Listed are 13 crystals that contain aluminium with their volume per atom, density and band gap, as calculated by r2SCAN in the unnamed code.

| crystal | structure | volume per atom (Å³) | density (g/cm³) | band gap (eV) |
|---|---|---|---|---|
| Al6As5P | Cm | 22.469 | 3.495 | 1.80 |
| ScAl3N4 | Pm-3m | 9.191 | 4.109 | 2.58 |
| AlGa4InAs3P3 | P1 | 22.369 | 4.568 | 1.39 |
| GaAlSb2 | R3m | 29.171 | 4.842 | 0.66 |
| InAlSb2 | I-42d | 32.123 | 4.979 | 1.01 |
| Mg2AlAuTe4 | I-42m | 31.831 | 5.106 | 1.66 |
| Al2InBiAs2 | P3m1 | 27.486 | 5.312 | 0.00 |
| TiAlCu | I4mm | 14.273 | 5.367 | 0.00 |
| La2Y2Al2O9 | P3m1 | 13.048 | 5.545 | 2.48 |
| AlCu2 | I4/mmm | 12.299 | 6.934 | 0.00 |
| Al2NiRu | Heusler | 12.486 | 7.106 | 0.00 |
| AlNi2Cu | P3m1 | 11.298 | 7.639 | 0.00 |
| AlCuPd2 | Pmmm | 13.661 | 9.219 | 0.00 |

If the table is divided, the 4 crystals that contain copper give a mean band gap of 0.00 eV, and the others give 1.29 eV. On the whole, the band gap is smaller where the density is higher, although the tendency is not strict. The tendency does not hold for La2Y2Al2O9 compared with GaAlSb2. With density values of 5.545 g/cm³ and 4.842 g/cm³, their band gaps are 2.48 eV and 0.66 eV, so the band gap of La2Y2Al2O9 is larger.